## Computed minimum direct gaps of crystals that contain magnesium

For 13 crystals that contain magnesium I ran r2SCAN calculations in VASP. The table gives the resulting minimum direct gaps. Structural relaxation was done separately, with PBEsol. The mean atomic mass is not computed. I derived it from the formula.

| crystal | minimum direct gap (eV) | mean atomic mass (u) |
|---|---|---|
| MgZnO2 (R-3m) | 3.7 | 30.4 |
| Mg3CdS4 (P-6m2) | 2.5 | 39.2 |
| CaMg2BiAs (P3m1) | 1.1 | 74.5 |
| Mg3Cd3SeS5 (P3m1) | 2.2 | 54.1 |
| MgZn3O4 (Pm) | 1.8 | 35.6 |
| MgSiO3 (Pnma) | 6.8 | 20.1 |
| Mg2ZnCdS4 (P4mm) | 1.9 | 44.3 |
| MgGa2O4 (spinel) | 4.0 | 32.5 |
| Mg2ZnO3 (Immm) | 4.4 | 27.0 |
| MgCdTe2 (P-4m2) | 2.1 | 98.0 |
| Mg3ZnO4 (R-3m) | 4.1 | 25.3 |
| MgZn3Se2S2 (Amm2) | 2.4 | 55.3 |
| Mg4GeSnO8 (P3m1) | 3.3 | 29.8 |

Of all entries, MgSiO3 has the largest minimum direct gap (6.8 eV) and CaMg2BiAs the smallest (1.1 eV). Crystals with a higher mean atomic mass mostly have a smaller minimum direct gap. One exception: MgZn3Se2S2 has a higher mean atomic mass than MgZn3O4, 55.3 u against 35.6 u, but its minimum direct gap is larger, 2.4 eV against 1.8 eV. MgGa2O4 and Mg4GeSnO8 break the tendency too. MgGa2O4 has the higher mean atomic mass (32.5 u against 29.8 u), yet its minimum direct gap is larger (4.0 eV against 3.3 eV). 7 crystals contain oxygen. Their minimum direct gap averages 4.0 eV, against 2.0 eV for the remaining ones.